Density of states near the Fermi level, formation energy, degree of spin polarisation near the Fermi level and maximum atomic spin moment, calculated with PBE in VASP, for 15 crystals that contain lanthanum. Values are below.

| crystal | structure | DOS within 0.2 eV of the Fermi level (states/eV per atom) | formation energy (eV/atom) | degree of spin polarisation (%) | max. spin moment of an atom (μB) |
|---|---|---|---|---|---|
| LaFeTe3 | cubic perovskite | 1.421 | -0.44 | 64.8 | 2.4 |
| La2MnFeO6 | R-3 | 0.331 | -2.55 | 99.9 | 3.5 |
| La2CrFeO6 | R-3 | 0.620 | -2.58 | 11.3 | 3.8 |
| Sr2LaIrO6 | R-3 | 0.371 | -2.30 | 91.5 | 1.2 |
| LaCrO3 | P6_3/mmc | 0.623 | -2.54 | 100.0 | 2.9 |
| LaCo5 | P6/mmm | 1.676 | -0.01 | 81.1 | 1.5 |
| LaNdAl2Si2 | Imm2 | 2.923 | -0.58 | 88.5 | 3.1 |
| LaLu2TiO6 | P3m1 | 0.200 | -3.24 | 99.8 | 0.9 |
| La2AlRuO6 | I4/m | 0.442 | -2.69 | 92.1 | 0.7 |
| LaMnCu | Imma | 1.268 | 0.09 | 38.7 | 3.2 |
| La2AlCo2As | P4mm | 0.650 | -0.60 | 24.6 | 0.6 |
| KLaCr2O6 | P4/mmm | 0.493 | -2.31 | 100.0 | 1.9 |
| Ba2LaIrO6 | R-3 | 0.380 | -2.32 | 90.5 | 1.1 |
| La2FeMoSi2 | P-4m2 | 1.139 | -0.42 | 23.2 | 2.1 |
| La2AlNiO6 | R-3 | 0.294 | -2.70 | 100.0 | 0.8 |

Where the formation energy is higher, the density of states near the Fermi level is mostly higher as well. Compare Sr2LaIrO6 and La2CrFeO6. Sr2LaIrO6 has the higher formation energy, -2.30 eV/atom against -2.58 eV/atom. But its density of states near the Fermi level is lower, 0.371 states/eV per atom against 0.620 states/eV per atom. Split the table. The 9 crystals that contain oxygen have a mean density of states near the Fermi level of 0.417 states/eV per atom. The remaining ones have 1.513 states/eV per atom.